### Density of states near the Fermi level and change in volume per atom of point defects in crystals that contain indium

Calculated values of the density of states near the Fermi level and change in volume per atom for 7 point defects in crystals that contain indium are collected in the table. The calculations used PBE+D3(BJ) in VASP 6.6.1.

| crystal | crystal structure | defect | DOS within 0.4 eV of the Fermi level (states/eV per atom) | change in volume (%) |
|---|---|---|---|---|
| Ga3InTe4 | P3m1 | 6.25% P | 0.09 | -2.700 |
| InAgI4 | P-3m1 | S-doped, cell of 36 atoms | 0.73 | -1.698 |
| VInP2I2 | P-6m2 | Cl-doped, cell of 24 atoms | 0.51 | -1.679 |
| In2Sb2Te5Se | Cm | 10% Bi | 0.36 | -0.161 |
| In2Te3 | R-3m | 8.33% Bi | 0.40 | -0.103 |
| VInP2Br2 | P-6m2 | 12.5% Si | 0.55 | -0.094 |
| InSbTe3 | R3m | 8.33% Br | 0.28 | 0.871 |

For these crystals, the density of states near the Fermi level does not follow the change in volume per atom in any clear way. Grouping the crystals helps here: the 4 that contain tellurium have a mean density of states near the Fermi level of 0.28 states/eV per atom, the rest a mean of 0.60 states/eV per atom.